Listed below are 11 crystals of space group Cmmm together with their volume per atom, maximum atomic spin moment and density. All values were obtained from PBE calculations performed in VASP 6.6.1.

```
crystal    volume per atom (Å³)  max. spin moment of an atom (μB)  density (g/cm³)
Fe5Ni3                    11.51                             2.679             8.21
V2Se5                     26.04                             0.767             4.52
GdGa2Ni                   18.60                             6.806             7.93
RuPbSe4                   26.99                             0.444             6.40
FeCo2Ni                   11.09                             2.561             8.70
Fe7Ni                     11.39                             2.485             8.19
HfVO4                     11.38                             1.028             7.13
Fe2Ni3Pt3                 13.15                             3.110            13.78
VBrN                      15.30                             1.024             5.24
TaV3O8                    10.57                             1.382             6.05
Fe5Pt2Ru                  13.10                             2.719            12.21
```

Within the table, the maximum atomic spin moment is largest for GdGa2Ni, at 6.806 μB, and smallest for RuPbSe4, at 0.444 μB. A higher density goes, for most of the crystals, with a larger maximum atomic spin moment. One case that departs from this is FeCo2Ni, whose density of 8.70 g/cm³ exceeds the 7.93 g/cm³ of GdGa2Ni, while its maximum atomic spin moment of 2.561 μB is smaller than the 6.806 μB of GdGa2Ni. RuPbSe4 and VBrN also do not follow the tendency. The density of RuPbSe4 is 6.40 g/cm³ and that of VBrN is 5.24 g/cm³, so RuPbSe4 has the higher density. Its maximum atomic spin moment, however, is 0.444 μB, which is smaller than the 1.024 μB of VBrN.